Films with (100) faces: minimum direct gap, electron affinity and ionisation energy

The table lists the minimum direct gap, electron affinity and ionisation energy of 16 films with (100) faces. All values were calculated with PBE0@PBE in GPAW. The structures used here had first been relaxed with PBE.

\begin{tabular}{lrrrrr}
\hline
crystal & crystal structure & film & minimum direct gap (eV) & electron affinity (eV) & ionisation energy (eV) \\
\hline
SiGe(100) & C2/m & 11.9 Å, H-capped & 2.2 & 2.9 & 5.13 \\
Pb5TeS4(100) & C2/m & 12.4 Å & 2.0 & 3.4 & 5.32 \\
CdSn2O3(100) & C2/m & 4.6 Å & 2.5 & 2.9 & 5.36 \\
CsNa2BO3(100) & – & 9 Å, O at the surface & 4.2 & 1.7 & 5.74 \\
Al2Ga3As5(100) & Imm2 & 8.1 Å & 2.4 & 3.5 & 5.86 \\
Ba4In2Te2S5(100) & P4/mbm & 8.5 Å & 3.7 & 2.2 & 5.90 \\
AlIn2As3(100) & I-4m2 & 4.3 Å & 2.9 & 3.0 & 5.94 \\
Ga3In2P5(100) & Imm2 & 8.0 Å & 2.7 & 3.4 & 6.09 \\
Na3PSe4(100) & P-42\_1c & 11.1 Å & 3.2 & 3.3 & 6.44 \\
AlB2N3(100) & I-4m2 & 6.8 Å & 3.6 & 3.3 & 6.85 \\
YNbO4(100) & P2\_1 & 15.6 Å & 5.6 & 2.9 & 8.37 \\
Al2O3(100) & C2/m & 11.6 Å & 7.0 & 1.9 & 8.70 \\
YClO(100) & P4/nmm & 3.9 Å & 7.4 & 1.5 & 8.81 \\
CaCdF4(100) & Pmmn & 3.9 Å & 7.0 & 2.6 & 9.58 \\
GeSnO4(100) & Cmmm & 16.3 Å & 2.8 & 6.9 & 9.62 \\
SiO2(100) & rutile & 12.7 Å & 7.3 & 3.1 & 10.35 \\
\hline
\end{tabular}

Where the ionisation energy was higher, the minimum direct gap was mostly larger too. Not every pair followed it. GeSnO4(100) had a higher ionisation energy than CsNa2BO3(100) (9.62 eV against 5.74 eV), but a minimum direct gap of 2.8 eV, which was smaller than the 4.2 eV of CsNa2BO3(100). The largest minimum direct gap in the table belonged to YClO(100) (7.4 eV), the smallest to Pb5TeS4(100) (2.0 eV).